# Maximum zone-centre phonon frequency without LO shift and minimum direct gap of crystals that contain phosphorus

This entry lists 11 crystals that contain phosphorus together with their maximum zone-centre phonon frequency without LO shift and minimum direct gap, which I obtained from PBEsol calculations in VASP 6.6.1.

```
crystal               max. phonon at Γ, no LO shift (cm⁻¹)  minimum direct gap (eV)
Al4BiSbP2 (Pmm2)                                    377.74                    0.229
Sr6BiPN2 (Fm-3m)                                    406.70                    0.291
KIn3P2Te2 (P-4m2)                                   302.24                    0.366
AlIn3As2P2 (Pmm2)                                   378.88                    0.530
InP (P4_2/mnm)                                      340.83                    0.709
BaZn2P2 (P-3m1)                                     296.71                    0.798
CdSiAsP (I2_12_12_1)                                458.87                    1.114
BaLi4P2 (I4_1/amd)                                  598.80                    1.301
BaSrPI (R3m)                                        216.49                    1.321
K2CuPCl6 (Fm-3m)                                    279.56                    1.505
B4PN3 (P-43m)                                      1160.23                    1.516
```

I see no clear relation between the minimum direct gap and the maximum zone-centre phonon frequency without LO shift in this table. Some of these crystals exist only on paper, and calculations like these do not show which of them can be made.